Here we have 14 crystals of space group Pmm2, and the table gives their bulk modulus and minimum optical phonon frequency as we calculate them with PBE in the unnamed plane-wave code.

| crystal | bulk modulus (GPa) | min. optical phonon at Γ (cm⁻¹) |
|---|---|---|
| LiInTeO | 34.84 | 58 |
| Zr3HfO8 | 167.07 | 57 |
| TaNb3Sb4 | 128.83 | 50 |
| MgZn2Se3 | 52.16 | 42 |
| SrHgPCl | 22.14 | 33 |
| In4SbAs2P | 47.10 | 41 |
| B4SbAs2P | 127.12 | 136 |
| Co5Rh | 210.92 | 72 |
| Ca2TiSnO6 | 93.38 | 60 |
| Ga4SbAs2P | 55.31 | 56 |
| Al4SbAs2P | 64.93 | 69 |
| SrHgPI | 21.46 | 38 |
| NbVN2 | 312.18 | 255 |
| SrTi2PbO6 | 59.11 | 74 |

The table shows a clear tendency. Crystals whose bulk modulus is higher mostly have a minimum optical phonon frequency that is higher too. Zr3HfO8 breaks this: its bulk modulus is 167.07 GPa against 59.11 GPa for SrTi2PbO6, so it has the higher bulk modulus, yet its minimum optical phonon frequency of 57 cm⁻¹ is lower than the 74 cm⁻¹ of SrTi2PbO6. Now look at TaNb3Sb4 and LiInTeO, which give another exception. The bulk modulus of TaNb3Sb4 is higher (128.83 GPa versus 34.84 GPa), but its minimum optical phonon frequency comes out lower than that of LiInTeO (50 cm⁻¹ versus 58 cm⁻¹). In the series B4SbAs2P 136 cm⁻¹, Al4SbAs2P 69 cm⁻¹, Ga4SbAs2P 56 cm⁻¹, In4SbAs2P 41 cm⁻¹, one element moves down its group, and the minimum optical phonon frequency drops at every step.